**Computed densities of states near the Fermi level across crystals that contain gallium**

This table covers 14 crystals that contain gallium. Their densities of states near the Fermi level come from PW91 calculations run in GPAW 26.7.0. Structures come from a prior relaxation with PBEsol. No calculation enters the mean atomic mass, which the formula alone fixes.

\begin{tabular}{lrrr}
\hline
crystal & structure & DOS within 0.2 eV of the Fermi level (states/eV per atom) & mean atomic mass (u) \\
\hline
GaInBiSb & R3m & 0.09 & 128.82 \\
Ga2GeTe4 & I-4m2 & 0.53 & 103.21 \\
GaSb & CsCl type & 0.52 & 95.74 \\
GaIn2SbAs2 & P3m1 & 0.07 & 95.16 \\
GaSb2As3 & P3m1 & 0.22 & 89.67 \\
GaInSbP & P3m1 & 0.16 & 84.32 \\
GaGeSbSe4 & I-4m2 & 0.32 & 82.86 \\
CeGa2Ni2 & I4/mmm & 1.79 & 79.39 \\
GaCoCuSb & Pmc2\_1 & 0.34 & 78.49 \\
GaIn2As2N & Imm2 & 0.08 & 77.20 \\
Ga2TeS & P4/mmm & 0.32 & 74.78 \\
Ga2SbAs2P & I-4m2 & 0.42 & 73.67 \\
GaIn3P4 & Pmmm & 0.36 & 67.26 \\
CaGa & Cmcm & 0.47 & 54.90 \\
\hline
\end{tabular}

CeGa2Ni2 has the highest density of states near the Fermi level, 1.79 states/eV per atom, while GaIn2SbAs2 has the lowest, 0.07 states/eV per atom. The mean atomic mass does not follow the density of states near the Fermi level in any clear way here. Averaged over the 5 crystals that contain indium, the density of states near the Fermi level is 0.15 states/eV per atom, against 0.55 states/eV per atom for the rest.